Crystals of space group Pmmm: formation energy and volume per atom

The table lists the formation energy and volume per atom of 12 crystals of space group Pmmm, calculated with PBEsol in GPAW. Mean atomic mass comes from the formula alone, not from the calculations.

| crystal | formation energy (eV/atom) | volume per atom (Å³) | mean atomic mass (u) |
|---|---|---|---|
| Cs2SnPbIBr5 | −1.3403 | 40.754 | 111.8 |
| Ni2PdPt | −0.0258 | 12.763 | 104.7 |
| Zr2TaWSi4 | −0.3292 | 16.080 | 82.4 |
| Sn4SeS3 | −0.4511 | 24.254 | 81.2 |
| Cs2GeSnBr3Cl3 | −1.3828 | 32.988 | 80.3 |
| ZrTi2NbGe4 | −0.5122 | 16.551 | 71.3 |
| CoCu3 | 0.1336 | 11.181 | 62.4 |
| MnCu3 | 0.1441 | 11.933 | 61.4 |
| AlNiCuMo | −0.0479 | 12.869 | 61.3 |
| HfTi2NbSi4 | −0.5288 | 15.260 | 59.9 |
| Ge3SnS4 | −0.3181 | 20.149 | 58.1 |
| Ti2NbAl12Mo | −0.3898 | 15.381 | 38.0 |

Formation energy ranges from −1.3828 eV/atom for Cs2GeSnBr3Cl3 to 0.1441 eV/atom for MnCu3. The tendency is clear but not strict: a larger volume per atom usually means a lower formation energy. Ge3SnS4 goes against this: its volume per atom is larger than that of HfTi2NbSi4 (20.149 Å³ against 15.260 Å³), yet its formation energy is higher (−0.3181 eV/atom against −0.5288 eV/atom). Whether each of these crystals can be made is not shown by such calculations. Some of them exist only on paper.